Each row of the table is one of 12 crystals of space group P6_3/mmc. The columns give the maximum zone-centre phonon frequency without LO shift and volume per atom. These are results of PBE calculations in SIESTA.

| crystal | max. phonon at Γ, no LO shift (cm⁻¹) | volume per atom (Å³) |
|---|---|---|
| SrAuBi | 125.31 | 31.00 |
| Na3Sb | 207.59 | 29.87 |
| Na3As | 215.16 | 25.68 |
| KNbSe2 | 298.34 | 23.38 |
| LiMgSn | 267.46 | 22.55 |
| Si | 505.80 | 20.69 |
| InAu2 | 153.15 | 19.84 |
| LiTaF3 | 564.21 | 18.11 |
| Li3P | 485.93 | 15.09 |
| CuScO2 | 715.77 | 13.04 |
| GaCuO2 | 722.63 | 11.44 |
| WN | 585.97 | 10.33 |

Crystals with a larger volume per atom mostly have a lower maximum zone-centre phonon frequency without LO shift. An exception is KNbSe2. Its volume per atom of 23.38 Å³ is larger than the 19.84 Å³ of InAu2. Its maximum zone-centre phonon frequency without LO shift of 298.34 cm⁻¹ is higher than the 153.15 cm⁻¹ of InAu2.